# Calculated maximum gap near the Fermi level and maximum atomic spin moment of point defects in crystals that contain strontium

The table holds calculated maximum gap near the Fermi level and maximum atomic spin moment of 7 point defects in crystals that contain strontium. Method: HSE06. Program: VASP. Before these calculations, the structures had been relaxed with r2SCAN.

```
crystal   crystal structure                             defect  max. gap near the Fermi level (eV)  max. spin moment of an atom (μB)
SrTa2O6              P4/mmm  Sr interstitial, cell of 37 atoms                                3.76                               0.0
SrTiO3               I4/mcm         Lu-doped, cell of 40 atoms                                3.12                               0.1
SrF2               fluorite         Na-doped, cell of 24 atoms                                8.29                               0.1
Sr4SnO6                R-3c         Ga-doped, cell of 44 atoms                                4.02                               0.1
SrAlGaS4             P4/nbm         Sn-doped, cell of 28 atoms                                2.45                               0.2
Sr3Ti2O7             I4/mmm         In-doped, cell of 48 atoms                                3.02                               0.3
SrSnO3                 Imma                            4.17% P                                1.51                               0.4
```

Crystals with a larger maximum gap near the Fermi level mostly have a smaller maximum atomic spin moment. Compare Na-doped SrF2 and the Sr interstitial in SrTa2O6. For Na-doped SrF2, the maximum gap near the Fermi level is 8.29 eV, for the Sr interstitial in SrTa2O6 it is 3.76 eV. So the maximum gap near the Fermi level of Na-doped SrF2 is larger. But the maximum atomic spin moment of Na-doped SrF2, 0.1 μB, is larger than that of the Sr interstitial in SrTa2O6, 0.0 μB. The maximum gap near the Fermi level is largest for Na-doped SrF2 (8.29 eV) and smallest for SrSnO3 with 4.17% P (1.51 eV).